### Films with (010) faces that contain silicon: work function and density of states near the Fermi level

The table below lists the calculated work function and density of states near the Fermi level of 10 films with (010) faces that contain silicon, obtained with r2SCAN+rVV10 in VASP 6.6.1. All geometries come from an earlier relaxation with PBEsol.

```
crystal          crystal structure                    film  work function (eV)  DOS within 0.2 eV of the Fermi level (states/eV per atom)
WMoSi4(010)                   Cmmm                   7.8 Å               4.620                                                      0.360
TiNbSi4(010)                P2_1/m                   7.1 Å               4.479                                                      0.376
TaWMo2Si8(010)                Cmm2                   7.9 Å               4.524                                                      0.383
NbWSi2Ge2(010)                  Cm                   9.8 Å               4.667                                                      0.469
ZrIr2MoSi2(010)             Pmc2_1                  14.5 Å               3.947                                                      0.605
Ni2SiGe(010)                Pmc2_1                   5.6 Å               4.450                                                      0.611
TiTaSi2(010)                     –  8 Å, Ta at the surface               3.942                                                      0.646
VW2Si6(010)                   Immm                   7.8 Å               4.526                                                      0.719
TiSi(010)                        –  8 Å, Ti at the surface               3.637                                                      0.731
TiNbSi2(010)                     –  8 Å, Nb at the surface               3.843                                                      0.746
```

As a rule, though not without exceptions, a higher density of states near the Fermi level goes with a smaller work function in this table. Compare VW2Si6(010) with ZrIr2MoSi2(010). With 0.719 states/eV per atom against 0.605 states/eV per atom, VW2Si6(010) has the higher density of states near the Fermi level, and still its work function is larger: 4.526 eV against 3.947 eV. Likewise, compare NbWSi2Ge2(010) with TiNbSi4(010). The density of states near the Fermi level of NbWSi2Ge2(010) is higher (0.469 states/eV per atom versus 0.376 states/eV per atom), and still its work function of 4.667 eV is larger than that of TiNbSi4(010), which is 4.479 eV. Reading down the column, TiNbSi2(010) has the highest density of states near the Fermi level, 0.746 states/eV per atom, and WMoSi4(010) the lowest, 0.360 states/eV per atom. If only the 3 crystals that contain molybdenum are taken, the mean density of states near the Fermi level is 0.449 states/eV per atom. Without them it is 0.614 states/eV per atom.